## Calculated band gap, formation energy and effective hole mass of crystals of space group I-42d

The table below holds the band gap, formation energy and effective hole mass of 7 crystals of space group I-42d, obtained from PBEsol calculations performed in GPAW. The mean atomic mass requires no calculation, as the formula determines it.

| crystal | mean atomic mass (u) | band gap (eV) | formation energy (eV/atom) | hole mass (mₑ) |
|---|---|---|---|---|
| Ga2GeTe | 85 | 0.30 | −0.161 | 0.05 |
| SnS2 | 61 | 1.71 | −0.333 | 0.54 |
| AlAgSe2 | 73 | 1.06 | −0.567 | 0.33 |
| AlAgS2 | 50 | 1.79 | −0.761 | 0.69 |
| MgZnSe2 | 62 | 1.88 | −0.930 | 0.35 |
| KInS2 | 55 | 1.90 | −0.941 | 0.72 |
| Mg2TiO4 | 23 | 4.27 | −2.842 | 2.61 |

A higher formation energy mostly goes with a smaller band gap. Compared with AlAgSe2, SnS2 has a higher formation energy, −0.333 eV/atom against −0.567 eV/atom, and nevertheless a larger band gap, 1.71 eV against 1.06 eV.